Table of surface energy and density of states near the Fermi level for films that contain nickel

We ran vdW-DF-cx calculations in SIESTA for 7 films that contain nickel. The table shows the resulting surface energy and density of states near the Fermi level.

| crystal | crystal structure | film | surface energy (J/m²) | DOS within 0.2 eV of the Fermi level (states/eV per atom) |
|---|---|---|---|---|
| Co3Ni(110) | P4/mmm | 6.9 Å | 3.307 | 1.26 |
| NiPt(110) | P4/mmm | 17.1 Å | 2.813 | 1.63 |
| HfCoNiSi2(100) | I-4m2 | 7.5 Å | 2.798 | 0.79 |
| MnNi(110) | CsCl type | 10.3 Å | 2.461 | 0.63 |
| Al4Ni3(001) | C2/m | 4.5 Å | 1.891 | 0.57 |
| NiGe(010) | Pnma | 3.5 Å | 1.625 | 0.65 |
| NiSi2(111) | fluorite | 9.3 Å | 1.396 | 0.35 |

The surface energy tends to follow the density of states near the Fermi level. Higher values of one mostly come with higher values of the other. NiPt(110) breaks the pattern when set beside Co3Ni(110). Its density of states near the Fermi level is higher (1.63 states/eV per atom against 1.26 states/eV per atom). Its surface energy, however, is lower (2.813 J/m² against 3.307 J/m²). NiPt(110) has the highest density of states near the Fermi level here (1.63 states/eV per atom). NiSi2(111) has the lowest (0.35 states/eV per atom).